Calculated gap between filled and empty levels and maximum shift of a host atom for tellurium interstitials

All values of gap between filled and empty levels and maximum shift of a host atom in this table come from PBEsol calculations performed with Quantum ESPRESSO 7.5 on 7 tellurium interstitials.

```
crystal	crystal structure	defect	gap between filled and empty levels (eV)	max. shift of a host atom (Å)
Cd5Te4Se	R3m	Te interstitial, cell of 31 atoms	0.6	1.373
MgZnCd3Te5	Cm	Te interstitial, cell of 31 atoms	1.0	1.421
Cd2TeSe	P-4m2	Te interstitial, cell of 33 atoms	0.4	1.439
Pb2TeSe	R-3m	Te interstitial, cell of 29 atoms	0.3	1.525
GeSnTe2	Pm	Te interstitial, cell of 25 atoms	0.0	2.043
ZrSiTe	P4/nmm	Te interstitial, cell of 25 atoms	0.0	2.244
LiInTe2	P3m1	Te interstitial, cell of 37 atoms	0.0	2.246
```

Moving to entries with a larger maximum shift of a host atom, one usually finds that the gap between filled and empty levels is smaller. An exception is the Te interstitial in MgZnCd3Te5: its maximum shift of a host atom (1.421 Å) is larger than that of the Te interstitial in Cd5Te4Se (1.373 Å), yet its gap between filled and empty levels, 1.0 eV, is larger than that of the Te interstitial in Cd5Te4Se (0.6 eV). Close agreement in maximum shift of a host atom between the Te interstitial in MgZnCd3Te5 (1.421 Å) and the Te interstitial in Cd2TeSe (1.439 Å) is not matched by their gap between filled and empty levels, which is 1.0 eV and 0.4 eV.